Listed below are 6 sheets that contain chromium together with their density of states near the Fermi level, work function and maximum atomic spin moment. These values were obtained from calculations with rVV10 performed in VASP.

```
crystal	form	DOS within 0.2 eV of the Fermi level (states/eV per atom)	work function (eV)	max. spin moment of an atom (μB)
VCrP2Se8	single layer	0.40	5.150	2.84
CrCuBr4	2 layers	0.51	5.223	3.00
CrGa2S4	single layer	0.40	3.888	2.21
CrSe2	parallel, Se over a deeper Se	0.73	5.723	2.50
VCr2Te4Se2	2 layers	0.54	5.179	2.66
CrTe2	4 layers	0.57	5.305	2.75
```

In most cases, a higher density of states near the Fermi level was accompanied by a larger work function. A comparison of VCr2Te4Se2 and CrCuBr4 gave a contrary result: VCr2Te4Se2 had a higher density of states near the Fermi level (0.54 states/eV per atom, against 0.51 states/eV per atom for CrCuBr4), but its work function was smaller (5.179 eV, against 5.223 eV).